Density of states near the Fermi level and maximum shift of a host atom across point defects in crystals that contain aluminium

For 12 point defects in crystals that contain aluminium we have calculated the density of states near the Fermi level and maximum shift of a host atom with r2SCAN, using the unnamed plane-wave code, and the results are collected in the following table.

```
crystal      crystal structure                                                      defect  DOS within 0.4 eV of the Fermi level (states/eV per atom)  max. shift of a host atom (Å)
Al2CoNi                   P2_1                         Ni-on-Co antisite, cell of 32 atoms                                                      0.625                           0.02
TaAlCu                    Amm2  Ta vacancy (next to 5 Al, 7 Cu and 4 Ta), cell of 35 atoms                                                      0.500                           0.07
Ti4Al2WC3                  R3m                  Ti vacancy (site 3 of 4), cell of 39 atoms                                                      0.453                           0.08
Al3In                   I4/mmm                                In vacancy, cell of 35 atoms                                                      0.427                           0.14
Mg2AlIn                   P2/m                           Al interstitial, cell of 33 atoms                                                      0.363                           0.84
Al4CuIr                   I422                                Ir vacancy, cell of 23 atoms                                                      0.353                           0.15
La2MgZn3Al4              P-4m2           Mg-on-Al antisite (site 2 of 3), cell of 30 atoms                                                      0.327                           0.07
Al3Cu                     C2/m                         Al-on-Cu antisite, cell of 48 atoms                                                      0.318                           0.07
Ca2Al3As3                 P4mm                 Al vacancy (10-fold site), cell of 31 atoms                                                      0.296                           0.71
Al3NiRu                   I4mm                         Al-on-Ni antisite, cell of 25 atoms                                                      0.194                           0.13
LiAlSi                  P4/nmm                         Li-on-Si antisite, cell of 24 atoms                                                      0.191                           0.41
AlP                  NiAs type                          P-on-Al antisite, cell of 72 atoms                                                      0.127                           0.05
```

Setting the density of states near the Fermi level beside the maximum shift of a host atom, we see no recognizable trend in the values of this table. The density of states near the Fermi level is highest for the Ni-on-Co antisite in Al2CoNi, where it reaches 0.625 states/eV per atom, and lowest for the P-on-Al antisite in AlP, where it comes to 0.127 states/eV per atom.